I calculated extinction coefficient at 193 nm and volume per atom for 10 crystals that contain selenium with r2SCAN, using VASP. The results are collected in the table below.

```json
[
  {"crystal": "CaWSe4", "structure": "I4_1/a", "extinction coefficient at 193 nm": 1.2, "volume per atom (Å³)": 28.2},
  {"crystal": "GeSe2", "structure": "Pbcn", "extinction coefficient at 193 nm": 2.1, "volume per atom (Å³)": 24.5},
  {"crystal": "TiSe2", "structure": "Pbcn", "extinction coefficient at 193 nm": 1.4, "volume per atom (Å³)": 22.1},
  {"crystal": "Ag2HgSnSe2S2", "structure": "Cm", "extinction coefficient at 193 nm": 1.6, "volume per atom (Å³)": 26.4},
  {"crystal": "ZnCdW2Se8", "structure": "P2", "extinction coefficient at 193 nm": 1.5, "volume per atom (Å³)": 22.7},
  {"crystal": "Ge3Te2Se", "structure": "I4/mmm", "extinction coefficient at 193 nm": 1.2, "volume per atom (Å³)": 25.2},
  {"crystal": "Cu2SiSe3", "structure": "Cc", "extinction coefficient at 193 nm": 1.8, "volume per atom (Å³)": 20.7},
  {"crystal": "PbSe2", "structure": "Pbcn", "extinction coefficient at 193 nm": 1.8, "volume per atom (Å³)": 31.4},
  {"crystal": "CdWSe4", "structure": "Pnc2", "extinction coefficient at 193 nm": 1.4, "volume per atom (Å³)": 23.6},
  {"crystal": "ZnPbSe2", "structure": "P4/mmm", "extinction coefficient at 193 nm": 1.7, "volume per atom (Å³)": 24.6}
]
```

The mean extinction coefficient at 193 nm is 1.4 for the 3 crystals that contain tungsten and 1.7 for those that do not. The extinction coefficient at 193 nm and the volume per atom do not appear to be related in any clear way here.